Calculated lattice parameter c and mean nearest-neighbour distance of crystals of space group P-62c that contain nitrogen

For 7 crystals of space group P-62c that contain nitrogen, I calculated the lattice parameter c and mean nearest-neighbour distance with PBEsol, using VASP. The values are collected below. For clarity, the mean atomic mass is derived from the formula and is not a calculated result.

| crystal | c (Å) | mean atomic mass (u) | mean nearest-neighbour distance (Å) |
|---|---|---|---|
| W3P2N | 6.2079 | 105 | 2.360 |
| W3PN2 | 5.9875 | 102 | 2.249 |
| Ta2NbN3 | 5.7918 | 83 | 2.075 |
| TaW2N3 | 5.7200 | 98 | 2.190 |
| TiTaNbN3 | 5.6859 | 61 | 2.063 |
| TiTaWN3 | 5.6301 | 76 | 2.048 |
| V2WN3 | 5.3887 | 55 | 2.085 |

At the upper end of the lattice parameter c values is W3P2N with 6.2079 Å. At the lower end is V2WN3 with 5.3887 Å. As a rule, though not without exceptions, a larger lattice parameter c goes together with a higher mean atomic mass in this table. An exception is Ta2NbN3: its lattice parameter c (5.7918 Å) is larger than that of TaW2N3 (5.7200 Å), yet its mean atomic mass (83 u) is lower than that of TaW2N3 (98 u).